For this exercise we take 7 crystals of space group Pm and tabulate their density, longitudinal speed of sound and transverse speed of sound. Every value was calculated with SevenNet-0, using SevenNet 0.13.0.

\begin{tabular}{lrrr}
\hline
crystal & density (g/cm³) & longitudinal speed of sound (km/s) & transverse speed of sound (km/s) \\
\hline
CaZn2CdO4 & 4.99 & 4.7 & 2.08 \\
AlGaSbP & 4.17 & 4.6 & 2.29 \\
NiPtIr2Si4 & 10.90 & 4.4 & 1.93 \\
Li8H6BrClO6 & 1.72 & 4.3 & 2.49 \\
PdPt2RuGe4 & 11.15 & 3.8 & 1.53 \\
Mg3Zn2CdTe6 & 4.53 & 3.4 & 1.61 \\
MnPb3Te2Se2 & 7.11 & 2.7 & 1.45 \\
\hline
\end{tabular}

Looking down the longitudinal speed of sound column, the values run from 2.7 km/s for MnPb3Te2Se2 up to 4.7 km/s for CaZn2CdO4. The transverse speed of sound and the longitudinal speed of sound broadly rise together: the crystals with a higher transverse speed of sound are, for the most part, those with a higher longitudinal speed of sound. Compare Li8H6BrClO6 with CaZn2CdO4: Li8H6BrClO6 has the higher transverse speed of sound, 2.49 km/s as against 2.08 km/s, and yet its longitudinal speed of sound (4.3 km/s) is lower than that of CaZn2CdO4 (4.7 km/s).